# Defect formation energy and outward shift of the neighbours of nitrogen vacancies

The table holds calculated defect formation energy and outward shift of the neighbours of 15 nitrogen vacancies. Method: r2SCAN. Program: unnamed code.

| crystal | crystal structure | defect | defect formation energy (eV) | mean outward shift of neighbours (Å) |
|---|---|---|---|---|
| Zr2CN | P4/mmm | N vacancy, cell of 31 atoms | 3.87 | 0.091 |
| Zr3N4 | Fd-3m | N vacancy, cell of 27 atoms | 3.67 | 0.084 |
| BC2N | P222_1 | N vacancy, −0.8% biaxial strain in the (010) plane, cell of 63 atoms | 4.75 | 0.078 |
| AlIn2N3 | P3m1 | N vacancy (site 2 of 6), cell of 47 atoms | 3.69 | 0.060 |
| Sc4AlN5 | R-3m | N vacancy (site 3 of 3), cell of 39 atoms | 4.23 | 0.060 |
| ZrHfTiN3 | Imm2 | N vacancy (site 1 of 3), cell of 29 atoms | 3.36 | 0.053 |
| Hf2Ti2NbN5 | R3m | N vacancy (site 1 of 5), cell of 39 atoms | 3.14 | 0.049 |
| AlIn7N8 | Cm | N vacancy (site 1 of 6), cell of 31 atoms | 2.22 | 0.021 |
| AlGaIn2N4 | I-4 | N vacancy, cell of 31 atoms | 3.14 | 0.010 |
| HfTaNb4N6 | Amm2 | N vacancy (next to 5 Nb and 1 Ta), cell of 23 atoms | 2.97 | 0.005 |
| VWN2 | Imm2 | N vacancy, cell of 31 atoms | 2.25 | −0.005 |
| TaNb3N4 | Imm2 | N vacancy (next to 5 Nb and 1 Ta), cell of 31 atoms | 3.30 | −0.010 |
| Ta2CN | P3m1 | N vacancy, cell of 35 atoms | 1.87 | −0.084 |
| LiGe2N3 | Cmc2_1 | N vacancy (3-fold site), cell of 35 atoms | 3.34 | −0.104 |
| Co3CuN | Pm-3m | N vacancy, cell of 34 atoms | 0.92 | −0.105 |

The N vacancy in Zr2CN has the largest outward shift of the neighbours in the table, 0.091 Å. The smallest outward shift of the neighbours belongs to the N vacancy in Co3CuN, with −0.105 Å. Sorted by defect formation energy, the crystals show a mostly rising outward shift of the neighbours. A crystal with a higher defect formation energy usually has a larger outward shift of the neighbours. Compare the N vacancy in LiGe2N3 and the N vacancy in AlIn7N8. For the N vacancy in LiGe2N3, the defect formation energy is 3.34 eV, for the N vacancy in AlIn7N8 it is 2.22 eV. So the defect formation energy of the N vacancy in LiGe2N3 is higher. But the outward shift of the neighbours of the N vacancy in LiGe2N3, −0.104 Å, is smaller than that of the N vacancy in AlIn7N8, 0.021 Å. The mean outward shift of the neighbours is 0.076 Å for the 3 crystals that contain zirconium. It is −0.002 Å for the rest.

We consider neutral defects only. The reference for exchanged atoms is the pure elements.